Computed maximum atomic spin moment and maximum shift of a host atom for point defects in crystals that contain manganese

The table below lists the maximum atomic spin moment and maximum shift of a host atom of 13 point defects in crystals that contain manganese, all calculated with PBEsol in VASP.

| crystal | crystal structure | defect | max. spin moment of an atom (μB) | max. shift of a host atom (Å) |
|---|---|---|---|---|
| Mg3Mn2O5 | C2/m | O vacancy (next to 2 Mg and 4 Mn), cell of 29 atoms | 4.348 | 0.076 |
| TiMnO3 | R3c | Ti vacancy, cell of 39 atoms | 4.155 | 0.366 |
| MnCdSe2 | C2/m | Mn-on-Cd antisite, cell of 32 atoms | 4.177 | 0.114 |
| MnH4Cl2O2 | C2/m | Cu interstitial, cell of 37 atoms | 4.313 | 0.986 |
| Mn2In2O7 | Fd-3m | Mn-on-In antisite, cell of 44 atoms | 3.868 | 0.185 |
| MnNiSb | half-Heusler | Sb interstitial, cell of 25 atoms | 3.635 | 2.391 |
| MnZnTe2 | R3m | Te-on-Mn antisite, cell of 28 atoms | 4.180 | 1.256 |
| MnO2 | P4_2/mnm | Mn vacancy, cell of 23 atoms | 2.249 | 0.176 |
| ZrMn2 | cubic Laves | Mn vacancy, cell of 23 atoms | 0.749 | 0.048 |
| Mn2FeSe2S | P3m1 | Se vacancy (next to 3 Fe and 3 Mn), cell of 23 atoms | 3.828 | 0.504 |
| NaMnO2 | P-1 | Na vacancy, cell of 23 atoms | 3.503 | 0.429 |
| LiMnRhO4 | Imma | Mn-on-Rh antisite, cell of 28 atoms | 2.627 | 0.116 |
| MnAl2O4 | spinel | O vacancy, cell of 27 atoms | 4.338 | 0.314 |

The maximum shift of a host atom ranged from 0.048 Å for the Mn vacancy in ZrMn2 up to 2.391 Å for the Sb interstitial in MnNiSb. Comparing the maximum shift of a host atom with the maximum atomic spin moment gave no clear pattern for this set. Similar maximum shift of a host atom did not mean similar maximum atomic spin moment here. For the Mn-on-Cd antisite in MnCdSe2 and the Mn-on-Rh antisite in LiMnRhO4 the maximum shift of a host atom was 0.114 Å and 0.116 Å, while the maximum atomic spin moment was 4.177 μB and 2.627 μB.